This brief collects calculated values of lattice parameter a, band gap, elastic constant C11 and longitudinal speed of sound for 6 crystals of space group Pa-3 that contain oxygen. All calculations were done with PBEsol in the unnamed code.

| crystal | a (Å) | band gap (eV) | C11 (GPa) | longitudinal speed of sound (km/s) |
|---|---|---|---|---|
| RuO2 | 4.82 | 0.0 | 505 | 8.187 |
| InHO2 | 5.32 | 1.7 | 276 | 6.422 |
| TlHO2 | 5.53 | 0.0 | 187 | 4.531 |
| IrO2 | 4.86 | 0.0 | 500 | 6.413 |
| GeO2 | 4.71 | 1.1 | 459 | 8.341 |
| HfO2 | 5.15 | 3.8 | 408 | 6.163 |

The highest longitudinal speed of sound in the table belongs to GeO2, at 8.341 km/s, and the lowest to TlHO2, at 4.531 km/s. In most cases, a crystal whose lattice parameter a is larger has a lower longitudinal speed of sound. Compare InHO2 with IrO2: the lattice parameter a is 5.32 Å for InHO2 and 4.86 Å for IrO2, so InHO2 has the larger lattice parameter a. Its longitudinal speed of sound, however, is higher, 6.422 km/s against 6.413 km/s.